Calculated defect formation energy and outward shift of the neighbours of nitrogen vacancies

Using VASP, the defect formation energy and outward shift of the neighbours were calculated at the PBE level for 10 nitrogen vacancies, and the values are summarised in the following table.

| crystal | crystal structure | defect | defect formation energy (eV) | mean outward shift of neighbours (Å) |
|---|---|---|---|---|
| AlGa3AsN3 | P3m1 | N vacancy (site 3 of 3), cell of 31 atoms | 1.1 | -0.244 |
| GaIn3N4 | P3m1 | N vacancy (site 2 of 4), cell of 31 atoms | 1.2 | -0.058 |
| YSc6AlN8 | C2/m | N vacancy (next to 5 Sc and 1 Y), cell of 31 atoms | 3.4 | 0.083 |
| Ba3N | P6_3/mcm | N vacancy, cell of 23 atoms | 0.5 | 0.231 |
| YSc6InN8 | Cmmm | N vacancy (next to 1 In, 4 Sc and 1 Y), cell of 31 atoms | 2.4 | 0.050 |
| Sc2InN3 | I4/mmm | N vacancy (next to 1 In and 5 Sc), cell of 29 atoms | 2.8 | 0.056 |
| Sc2AlN3 | I4/mmm | N vacancy (next to 4 Al and 2 Sc), cell of 29 atoms | 2.6 | 0.106 |
| GaB5PN5 | P3m1 | N vacancy (site 1 of 5), cell of 47 atoms | 3.2 | -0.378 |
| TaNbN | Cm | N vacancy (site 2 of 2), cell of 26 atoms | 3.5 | 0.010 |
| WMoN2 | Pmm2 | N vacancy (next to 4 Mo and 2 W), cell of 31 atoms | -0.2 | -0.004 |

Of the crystals considered, the N vacancy in TaNbN has the highest defect formation energy, at 3.5 eV, whereas the N vacancy in WMoN2, at -0.2 eV, has the lowest. Within this set, the defect formation energy does not vary with the outward shift of the neighbours in any systematic way. Separating the table into the 4 crystals that contain scandium and the others gives mean defect formation energies of 2.8 eV and 1.6 eV respectively.